## Volume per atom, density and maximum zone-centre phonon frequency without LO shift for a set of crystals that contain selenium

For 14 crystals that contain selenium, the volume per atom, density and maximum zone-centre phonon frequency without LO shift were calculated with MACE-MPA-0 using MACE 0.3.16. The results are given in the table.

| crystal | structure | volume per atom (Å³) | density (g/cm³) | max. phonon at Γ, no LO shift (cm⁻¹) |
|---|---|---|---|---|
| Hg2Sn2Te3Se | P4/mmm | 29.82 | 7.66 | 99.2 |
| Hg5PbSe6 | P3m1 | 32.60 | 7.15 | 151.8 |
| Zn2TeSe | P-6m2 | 21.70 | 6.45 | 154.2 |
| Mn6TeSe5 | R32 | 20.69 | 5.70 | 171.3 |
| Sb4Te5Se | Cm | 33.40 | 5.99 | 174.5 |
| InAgSe2 | I-42d | 29.15 | 5.42 | 188.9 |
| ZnCdSe2 | R3m | 26.85 | 5.19 | 193.7 |
| CaCu2PbSe4 | I-4 | 27.58 | 5.20 | 198.4 |
| Mg2TiGeSe6 | R3 | 23.25 | 4.59 | 236.7 |
| Na3Tl2Ag3Se4 | Cm | 28.59 | 5.41 | 239.6 |
| NaLiTa2Se6 | R3 | 24.03 | 5.98 | 259.0 |
| Cu4As2Se | P-6m2 | 19.25 | 5.95 | 290.3 |
| Cu3SeS2 | P-6m2 | 18.27 | 5.05 | 321.9 |
| ZnBeCdSe3 | P3m1 | 23.54 | 4.98 | 510.5 |

With some exceptions, the crystals with a higher maximum zone-centre phonon frequency without LO shift are those with a lower density. Compared with ZnCdSe2, Cu4As2Se has a higher maximum zone-centre phonon frequency without LO shift (290.3 cm⁻¹ against 193.7 cm⁻¹) and nevertheless a higher density (5.95 g/cm³ against 5.19 g/cm³).